Surface energy, ionisation energy, minimum direct gap and mean nearest-neighbour distance of films that contain titanium

Calculations with PBEsol in the unnamed plane-wave code gave surface energy, ionisation energy, minimum direct gap and mean nearest-neighbour distance for 6 films that contain titanium. The results are listed below.

```
crystal,crystal structure,film,surface energy (J/m²),ionisation energy (eV),minimum direct gap (eV),mean nearest-neighbour distance (Å)
TiCdCu2S4(100),I-42m,8.2 Å,0.80,6.117,0.8,2.24
Cs2TiBr3Cl3(11-20),R3m,3.7 Å,0.11,6.452,2.0,2.63
ZrTiPb2O6(010),Amm2,16.0 Å,0.80,5.475,2.4,2.03
MgTiO3(11-20),R3c,7.6 Å,1.43,6.969,3.1,1.87
ZrTiO4(110),C2/m,3.7 Å,0.67,7.383,3.8,1.85
K2TiF6(10-10),P-3m1,14.8 Å,0.19,7.445,5.0,2.07
```

Where the minimum direct gap is larger, the ionisation energy is mostly higher too. ZrTiPb2O6(010) and TiCdCu2S4(100) break the trend. The minimum direct gap is larger for ZrTiPb2O6(010) (2.4 eV) than for TiCdCu2S4(100) (0.8 eV). The ionisation energy is lower for ZrTiPb2O6(010) (5.475 eV) than for TiCdCu2S4(100) (6.117 eV).